The table lists 17 crystals that contain selenium with their effective electron mass and minimum direct gap. I calculated all values with PBE in GPAW.

```
crystal       structure  electron mass (mₑ)  minimum direct gap (eV)
Ca3Te2Se          P-6m2               0.512                    2.540
Mg2Pb4SeS5         P3m1               0.542                    1.626
HgPbSe2            P3m1               0.134                    0.585
CdPbSe2           P-4m2               0.309                    1.136
MgHg3Ge2Se8          C2               0.087                    0.562
Na3BiSe3          P2_13               0.907                    1.928
CdSe           wurtzite               0.058                    0.531
TaBiSe4        I4_1/amd               2.822                    2.487
Cd2SeS               Cm               0.087                    0.725
Be2HgTe2Se        I-4m2               0.106                    0.729
K8SeS3            Pm-3m               0.353                    2.246
NaLi2ZrCuSe4      P-42m               0.897                    2.339
ZnCdTeSe             Pm               0.067                    0.570
Cu2Se             Pn-3m               0.345                    1.494
Ge5Te3SeS            Cm               0.194                    0.645
Li8SeS3           Pm-3m               0.399                    3.086
CaIn2Se4          I-42m               0.186                    1.132
```

I see a tendency for a larger effective electron mass to go with a larger minimum direct gap. It is not without exceptions. Na3BiSe3 and Li8SeS3 do not fit the tendency. With 0.907 mₑ against 0.399 mₑ, Na3BiSe3 has the larger effective electron mass, while its minimum direct gap of 1.928 eV is smaller than the 3.086 eV of Li8SeS3. I find the largest effective electron mass for TaBiSe4 (2.822 mₑ) and the smallest for CdSe (0.058 mₑ).